## Mean nearest-neighbour distance, formation energy and density of crystals of space group I-4

Below are 9 crystals of space group I-4. The columns give their mean nearest-neighbour distance, formation energy and density. These values come from SevenNet-l3i5 calculations in SevenNet. The column for mean atomic mass needs no calculation. It follows directly from the formula.

| crystal | mean nearest-neighbour distance (Å) | formation energy (eV/atom) | density (g/cm³) | mean atomic mass (u) |
|---|---|---|---|---|
| LaScTa2O8 | 1.972 | −3.1354 | 7.3 | 56 |
| ZnCu2GeTe4 | 2.603 | −0.2037 | 5.8 | 97 |
| Si4PbC5 | 1.930 | 0.1570 | 5.4 | 38 |
| Zr2NbAlO8 | 1.915 | −3.0034 | 5.4 | 36 |
| Si4SnC5 | 1.926 | −0.0158 | 4.2 | 29 |
| Si4GeC5 | 1.907 | −0.1376 | 3.7 | 25 |
| SnSiO4 | 1.692 | −2.0378 | 3.1 | 35 |
| AlNO4 | 1.451 | −1.0275 | 2.5 | 17 |
| Si9C | 2.164 | 0.0967 | 2.4 | 26 |

ZnCu2GeTe4 has the largest mean nearest-neighbour distance in the table, at 2.603 Å. AlNO4 has the smallest, at 1.451 Å. The mean atomic mass mostly grows with the mean nearest-neighbour distance. A few crystals may break this pattern.

Si9C and Zr2NbAlO8 go against this tendency. Si9C has the larger mean nearest-neighbour distance, 2.164 Å against 1.915 Å. Yet its mean atomic mass is lower, 26 u against 36 u. In the series Si4GeC5 1.907 Å, Si4SnC5 1.926 Å, Si4PbC5 1.930 Å, one element moves down its group. The mean nearest-neighbour distance increases every time.